## Crystals that contain nitrogen: Poisson's ratio, transverse speed of sound, volume per atom and elastic constant C11

This section reports calculated Poisson's ratio, transverse speed of sound, volume per atom and elastic constant C11 for 9 crystals that contain nitrogen. All values come from PET-OMAD-S calculations carried out in UPET 0.3.1.

| crystal | structure | Poisson's ratio | transverse speed of sound (km/s) | volume per atom (Å³) | C11 (GPa) |
|---|---|---|---|---|---|
| TaMoN2 | P4/mmm | 0.37 | 2.752 | 10.216 | 453.55 |
| ScAl2N3 | P3m1 | 0.31 | 4.723 | 11.687 | 300.75 |
| Al2AsN | P-4m2 | 0.29 | 3.799 | 15.688 | 189.60 |
| Zr4NbN5 | R-3m | 0.28 | 4.186 | 11.510 | 415.81 |
| LaHfN2 | R-3m | 0.27 | 3.039 | 14.103 | 282.67 |
| Hf3Ge3N8 | R-3m | 0.26 | 3.732 | 11.597 | 394.85 |
| Ti2VCN2 | P-3m1 | 0.25 | 5.428 | 9.179 | 494.43 |
| Hf3Si3N8 | R-3m | 0.25 | 4.240 | 10.726 | 448.25 |
| Sc2InN3 | I4/mmm | 0.24 | 4.565 | 11.636 | 381.66 |

In this table the ranking by elastic constant C11 is the ranking by volume per atom turned upside down, entry for entry. At 15.688 Å³, the volume per atom of Al2AsN exceeds that of every other entry, and at 9.179 Å³, the volume per atom of Ti2VCN2 is below all the rest.